Films with (110) faces and their work function and density of states near the Fermi level

Below are 6 films with (110) faces. For each, the work function and density of states near the Fermi level are given. The values come from revPBE calculations in Quantum ESPRESSO 7.5. Structures: relaxed first with PBE, a separate method.

| crystal | crystal structure | film | work function (eV) | DOS within 0.2 eV of the Fermi level (states/eV per atom) |
|---|---|---|---|---|
| Ni2Ru5(110) | – | 9 Å, Ni at the surface | 4.469 | 1.6 |
| Ru(110) | – | 9 Å, Ru at the surface | 4.182 | 1.4 |
| Ir2Ru5(110) | – | 9 Å, Ir at the surface | 4.816 | 1.3 |
| AlNi(110) | CsCl type | 12.3 Å | 4.674 | 0.5 |
| W2MoSi6(110) | C2/m | 8.5 Å | 4.513 | 0.4 |
| TaC(110) | rock salt | 9.5 Å | 3.833 | 0.4 |

The density of states near the Fermi level does not predict the work function here. No clear tendency is visible. The work function ranges from 3.833 eV for TaC(110) to 4.816 eV for Ir2Ru5(110).